Listed below are 9 crystals that contain titanium. For each, the elastic constant C11 and basal-plane product of resistivity and mean free path were calculated with r2SCAN, using the unnamed code.

```
crystal,C11 (GPa),basal-plane product of resistivity and mean free path (×10⁻¹⁶ Ω m²)
Ti2VC2N (I4mm),581.9,8.17
TiAl2Rh (P-6m2),208.2,8.28
TiNb2CN2 (P-6m2),526.4,8.41
Hf2TiCN2 (P-3m1),513.8,9.07
Ti2CuRu (P4/mmm),291.2,9.94
Hf2TiC2N (P3m1),519.5,12.77
TiAlIr (I4mm),326.8,15.58
TiMoGe (P3m1),177.3,17.77
HfTiGe2 (P4/mmm),179.8,34.99
```

The elastic constant C11 and the basal-plane product of resistivity and mean free path tend to move in opposite directions. Where the elastic constant C11 is higher, the basal-plane product of resistivity and mean free path is mostly smaller. Hf2TiC2N and TiAl2Rh form an exception. The elastic constant C11 of Hf2TiC2N is 519.5 GPa, against 208.2 GPa for TiAl2Rh. The basal-plane product of resistivity and mean free path of Hf2TiC2N is 12.77 ×10⁻¹⁶ Ω m², which is larger than the 8.28 ×10⁻¹⁶ Ω m² of TiAl2Rh. A mean elastic constant C11 of 535.4 GPa holds for the 4 crystals that contain carbon. The remaining crystals give a mean of 236.7 GPa. Ti2VC2N has the highest elastic constant C11, with 581.9 GPa. TiMoGe has the lowest, with 177.3 GPa. TiMoGe and HfTiGe2 agree closely in elastic constant C11, with 177.3 GPa and 179.8 GPa. They differ clearly in basal-plane product of resistivity and mean free path, with 17.77 ×10⁻¹⁶ Ω m² and 34.99 ×10⁻¹⁶ Ω m².